Table of maximum atomic spin moment and gap between filled and empty levels for bismuth-doped crystals

Calculations with r2SCAN in VASP 6.6.1 yield the maximum atomic spin moment and gap between filled and empty levels of 10 bismuth-doped crystals, which the table collects. All structures used here had first been relaxed with PBE.

```
crystal      crystal structure                             defect  max. spin moment of an atom (μB)  gap between filled and empty levels (eV)
PbIF                         –  Bi-doped, sheet, cell of 24 atoms                              0.60                                     1.287
MgF2                      Imma         Bi-doped, cell of 24 atoms                              0.43                                     1.583
S                       P3_221         Bi-doped, cell of 27 atoms                              0.39                                     1.122
Cd5HgTe4Se2               P3m1         Bi-doped, cell of 36 atoms                              0.34                                     0.000
MgCdS2                     R3m         Bi-doped, cell of 28 atoms                              0.29                                     0.000
Si3Ge3N8                    Pm         Bi-doped, cell of 28 atoms                              0.22                                     0.440
SiGeSnN4                    Pm         Bi-doped, cell of 28 atoms                              0.17                                     0.000
ZrHfGe2O8                  I-4         Bi-doped, cell of 24 atoms                              0.17                                     0.174
Ge3N4                    I-43d         Bi-doped, cell of 28 atoms                              0.14                                     0.000
Zr2SiGeO8                  I-4         Bi-doped, cell of 24 atoms                              0.13                                     0.000
```

In most cases, where the maximum atomic spin moment is larger, the gap between filled and empty levels is larger too. Compare Bi-doped Cd5HgTe4Se2 and Bi-doped ZrHfGe2O8: the first has the larger maximum atomic spin moment, 0.34 μB against 0.17 μB, but its gap between filled and empty levels is smaller, 0.000 eV against 0.174 eV. The 5 crystals that contain germanium have a mean gap between filled and empty levels of 0.123 eV, the others one of 0.798 eV.